This section collects heat capacity at 300 K, birefringence and longitudinal speed of sound for 10 crystals that contain oxygen. The values are results of PBEsol calculations carried out with VASP.

```
crystal	structure	isobaric heat capacity at 300 K (J/(K·mol of atoms))	birefringence, extraordinary less ordinary index	longitudinal speed of sound (km/s)
Y2AsPO8	I-4m2	17.7	0.12	6.96
GeO2	rutile	17.5	0.07	8.15
ZrHfSi2O8	I-4m2	16.8	0.06	7.97
KO	P6_3/mmc	22.8	0.06	4.54
Mg3CdO4	Pm-3m	20.9	0.00	7.51
ZrSO	P2_13	20.7	0.00	6.55
Ba2CuIO2	R-3m	22.8	-0.04	3.52
Mg2SiGeO6	R3	17.1	-0.08	8.78
BaTiO3	R3m	20.4	-0.10	5.68
Mg2TiSnO6	R3	18.9	-0.21	7.46
```

The birefringence does not follow the heat capacity at 300 K in any evident way for this set of crystals.